## Films with (110) faces: calculated electron affinity, band gap and ionisation energy

We report the electron affinity, band gap and ionisation energy of 8 films with (110) faces, calculated at the rev-vdW-DF2 level with CP2K. Structural relaxation was done separately, with PBE.

<table>
<tr><th>crystal</th><th>crystal structure</th><th>film</th><th>electron affinity (eV)</th><th>band gap (eV)</th><th>ionisation energy (eV)</th></tr>
<tr><td>AgGaS2(110)</td><td>I-42d</td><td>8.2 Å</td><td>4.620</td><td>1.5</td><td>6.146</td></tr>
<tr><td>Si2Sn(110)</td><td>Imma</td><td>3.9 Å, H-capped</td><td>2.669</td><td>3.1</td><td>5.724</td></tr>
<tr><td>TaAgS3(110)</td><td>Cmcm</td><td>6.6 Å</td><td>5.130</td><td>0.4</td><td>5.539</td></tr>
<tr><td>GaCuSe2(110)</td><td>I-42d</td><td>6.0 Å</td><td>4.553</td><td>0.8</td><td>5.377</td></tr>
<tr><td>SiSnC2(110)</td><td>I-42d</td><td>8.4 Å</td><td>4.971</td><td>0.3</td><td>5.277</td></tr>
<tr><td>ReMoTe2S2(110)</td><td>Imm2</td><td>10.2 Å</td><td>4.533</td><td>0.2</td><td>4.729</td></tr>
<tr><td>GaSb(110)</td><td>zinc blende</td><td>8.8 Å</td><td>4.183</td><td>0.5</td><td>4.637</td></tr>
<tr><td>TiPtSi(110)</td><td>half-Heusler</td><td>10.4 Å</td><td>4.217</td><td>0.1</td><td>4.364</td></tr>
</table>

The ionisation energy and the band gap broadly rise together: where the ionisation energy is higher, the band gap is mostly larger. Compare SiSnC2(110) and GaSb(110): the ionisation energy is higher for SiSnC2(110) (5.277 eV against 4.637 eV), while the band gap of SiSnC2(110) is smaller (0.3 eV against 0.5 eV).